For 8 elemental crystals, the maximum zone-centre phonon frequency without LO shift, elastic constant C33 and transverse speed of sound given below were calculated at the PBEsol level using SIESTA 5.4.2.

| crystal | max. phonon at Γ, no LO shift (cm⁻¹) | C33 (GPa) | transverse speed of sound (km/s) |
|---|---|---|---|
| Au (P6_3/mmc) | 160.2 | 256.28 | 1.26 |
| Ag (P6_3/mmc) | 192.0 | 195.85 | 1.81 |
| Pd (hcp) | 235.6 | 310.67 | 1.90 |
| Sn (P6_3/mmc) | 194.2 | 85.42 | 2.02 |
| Al (P6_3/mmc) | 327.3 | 127.35 | 3.38 |
| Li (hcp) | 332.4 | 36.54 | 3.58 |
| Ru (hcp) | 274.6 | 700.96 | 4.15 |
| Si (P6_3/mmc) | 512.0 | 206.09 | 5.04 |

The transverse speed of sound ranges from 1.26 km/s for Au to 5.04 km/s for Si. In general, the maximum zone-centre phonon frequency without LO shift is higher where the transverse speed of sound is higher, although the trend is not strict. The tendency does not hold for Sn and Pd. Although Sn has a higher transverse speed of sound (2.02 km/s, against 1.90 km/s for Pd), its maximum zone-centre phonon frequency without LO shift of 194.2 cm⁻¹ is lower than the 235.6 cm⁻¹ of Pd.